For 18 crystals of three elements I computed the band gaps with TASK in GPAW 26.7.0, and the results are collected in the table below. These calculations start from structures that had already been relaxed with r2SCAN. The mean atomic mass does not depend on the calculations at all, as it is fixed by the formula.

<table>
<tr><th>crystal</th><th>structure</th><th>band gap (eV)</th><th>mean atomic mass (u)</th></tr>
<tr><td>Sc2Si2O7</td><td>C2/m</td><td>5.7</td><td>23.5</td></tr>
<tr><td>LuTlSe2</td><td>R-3m</td><td>2.1</td><td>134.3</td></tr>
<tr><td>KSnI3</td><td>cubic perovskite</td><td>0.9</td><td>107.7</td></tr>
<tr><td>Sr2SiO4</td><td>I4/mmm</td><td>6.0</td><td>38.2</td></tr>
<tr><td>Hg4Te3Se</td><td>P-4m2</td><td>0.0</td><td>158.0</td></tr>
<tr><td>Si3GeC4</td><td>P-43m</td><td>2.2</td><td>25.6</td></tr>
<tr><td>AgGaS2</td><td>R-3m</td><td>1.8</td><td>60.4</td></tr>
<tr><td>Ga4AsP3</td><td>P-43m</td><td>2.2</td><td>55.8</td></tr>
<tr><td>Si3GeO8</td><td>P2/m</td><td>5.8</td><td>23.7</td></tr>
<tr><td>Tl3AsSe3</td><td>R3m</td><td>1.7</td><td>132.1</td></tr>
<tr><td>Al2GaAs3</td><td>P3m1</td><td>2.2</td><td>58.1</td></tr>
<tr><td>HfSi3O8</td><td>P2/m</td><td>3.0</td><td>32.6</td></tr>
<tr><td>CaSnO3</td><td>R-3</td><td>4.9</td><td>41.4</td></tr>
<tr><td>ZrHfO4</td><td>I4_1/a</td><td>5.5</td><td>55.6</td></tr>
<tr><td>TiGeO4</td><td>Pnc2</td><td>3.3</td><td>30.7</td></tr>
<tr><td>In4TeS3</td><td>Pm</td><td>1.8</td><td>85.4</td></tr>
<tr><td>GaTlS2</td><td>I222</td><td>1.3</td><td>84.6</td></tr>
<tr><td>TaRuSb</td><td>half-Heusler</td><td>1.1</td><td>134.6</td></tr>
</table>

Looking at the band gap, the extremes are Sr2SiO4 at 6.0 eV and Hg4Te3Se at 0.0 eV. As a rough rule in this table, the mean atomic mass is lower for crystals whose band gap is larger, although not every pair follows it. The trend breaks for ZrHfO4 relative to Si3GeC4, where a larger band gap (5.5 eV rather than 2.2 eV) comes with a mean atomic mass that is higher, namely 55.6 u rather than 25.6 u.